### Crystals that contain nickel compared by maximum atomic spin moment and volume per atom

The table lists the maximum atomic spin moment and volume per atom of 19 crystals that contain nickel, all calculated with PBEsol in VASP 6.6.1.

```
crystal      structure  max. spin moment of an atom (μB)  volume per atom (Å³)
YFeNiPt3         P-6m2                               2.6                  16.2
BaNi3O4           Cmmm                               0.7                  14.3
Fe2NiPt5        I4/mmm                               3.1                  13.8
MnNi2Pd3Ge3       Amm2                               3.6                  13.7
Sr2NiWO6         Fm-3m                               1.6                  12.1
Ni2Rh        CdI2 type                               0.7                  11.7
Fe6NiAg          P-6m2                               1.8                  11.4
Fe9Co5Ni2       P4/mmm                               2.7                  11.0
Mn2FeNi12Pt       Pmmm                               3.2                  11.0
Mn2FeNi12Pd       Pmmm                               3.1                  10.9
Fe3Ni2          P4/mmm                               2.5                  10.8
FeNi2Cu            R3m                               2.3                  10.8
VMnNi6            Pmm2                               2.9                  10.7
AlCoNi6         P4/mmm                               1.8                  10.7
Ni3P2O8         P2_1/c                               1.6                  10.4
MgZnNi4O8          I-4                               0.7                   9.8
Li2Mn3NiO8         R3m                               2.7                   9.5
ZnNi4O5           Immm                               1.4                   9.0
FeCo3Ni4B4        Amm2                               1.9                   8.5
```

Looking at volume per atom, the range runs from 8.5 Å³ for FeCo3Ni4B4 up to 16.2 Å³ for YFeNiPt3. There is no clear pattern between volume per atom and maximum atomic spin moment across these crystals. Averaged over the 3 crystals that contain platinum, the volume per atom is 13.7 Å³, against 11.0 Å³ for the rest.